**Calculated distance to the site's neighbours and change in volume per atom for point defects in crystals that contain sulfur**

Here are 8 point defects in crystals that contain sulfur. For each one the table gives the distance to the site's neighbours and change in volume per atom. These are calculated values, from r2SCAN runs in the unnamed code.

| crystal | crystal structure | defect | mean distance to neighbours (Å) | change in volume (%) |
|---|---|---|---|---|
| TiS | NiAs type | 4.17% Se | 2.55 | 0.7 |
| ZnGa2S4 | P-42m | As-doped, cell of 28 atoms | 2.41 | 1.5 |
| KYS2 | R-3m | Cl-doped, cell of 52 atoms | 2.93 | -0.3 |
| ZnCu2GeS4 | I-42m | Cd-doped, cell of 40 atoms | 2.52 | 1.4 |
| Cu2ZnSnS4 | I-42m | Mo-doped, cell of 40 atoms | 2.30 | 1.0 |
| CuSbS2 | Pnma | 6.25% I | 2.62 | 4.0 |
| CdS | wurtzite | W-doped, cell of 36 atoms | 2.34 | -0.6 |
| Cu2S | P4_32_12 | 25% P | 2.28 | 0.2 |

The largest change in volume per atom belongs to CuSbS2 with 6.25% I, with 4.0 %. The smallest change in volume per atom belongs to W-doped CdS, with -0.6 %. Do not look for a pattern between distance to the site's neighbours and change in volume per atom here. The table shows none.